The table below lists the density and Poisson's ratio of 9 crystals of three elements, all calculated with SevenNet-l3i5 in SevenNet.

```
crystal  structure  density (g/cm³)  Poisson's ratio
NbSiC2      P6_3mc            4.874           0.3504
ZnSi2O5       Cmcm            4.231           0.3101
Nb6InSn      P-4m2            8.633           0.3805
FeCoB2        Amm2            7.194           0.3466
Al4InP5        R3m            2.878           0.2803
SnPbTe2     P4/mmm            7.048           0.2610
AlAsO4      P3_221            3.166           0.1884
Nb6InPt      P-4m2            9.865           0.3819
TiMoSi2     Pmn2_1            5.702           0.3351
```

- The Poisson's ratio is highest for Nb6InPt (0.3819) and lowest for AlAsO4 (0.1884).
- On the whole, crystals with a higher Poisson's ratio also have a higher density. The tendency is not without exceptions.
- Compare NbSiC2 and SnPbTe2. Although NbSiC2 has the higher Poisson's ratio (0.3504, with 0.2610 for SnPbTe2), its density is lower, at 4.874 g/cm³ against 7.048 g/cm³.
- The 3 crystals that contain niobium have a mean Poisson's ratio of 0.3709, against 0.2869 for the others.